**Computed Fermi velocity and density of states near the Fermi level across crystals of two elements**

The table lists the Fermi velocity and density of states near the Fermi level of 8 crystals of two elements, calculated with RPBE in GPAW 26.7.0. Before these calculations, all structures had been relaxed with PBE. The mean atomic mass is not a calculated result but follows from the formula.

\begin{tabular}{lrrrr}
\hline
crystal & structure & mean Fermi velocity (×10⁵ m/s) & mean atomic mass (u) & DOS within 0.2 eV of the Fermi level (states/eV per atom) \\
\hline
FeCo3 & P-6m2 & 2.6 & 58 & 1.042 \\
SiGe & NiAs type & 11.2 & 50 & 0.369 \\
LiPt & WC type & 8.7 & 101 & 0.315 \\
LiRh3 & Imm2 & 4.0 & 79 & 0.905 \\
Co3Cu & P-6m2 & 2.7 & 60 & 1.024 \\
CuO & P4\_2/mmc & 3.0 & 40 & 0.548 \\
PtSb & NiAs type & 7.4 & 158 & 0.486 \\
AlCo & CsCl type & 3.1 & 43 & 0.436 \\
\hline
\end{tabular}

As a tendency, Fermi velocity and density of states near the Fermi level move in opposite directions across these crystals. Compare SiGe and LiPt: the Fermi velocity is 11.2 ×10⁵ m/s for SiGe and 8.7 ×10⁵ m/s for LiPt, yet the density of states near the Fermi level of SiGe, 0.369 states/eV per atom, is higher than that of LiPt, 0.315 states/eV per atom.

The highest Fermi velocity in the table belongs to SiGe (11.2 ×10⁵ m/s), the lowest to FeCo3 (2.6 ×10⁵ m/s). The mean Fermi velocity is 2.8 ×10⁵ m/s among the 3 crystals that contain cobalt and 6.9 ×10⁵ m/s among the others.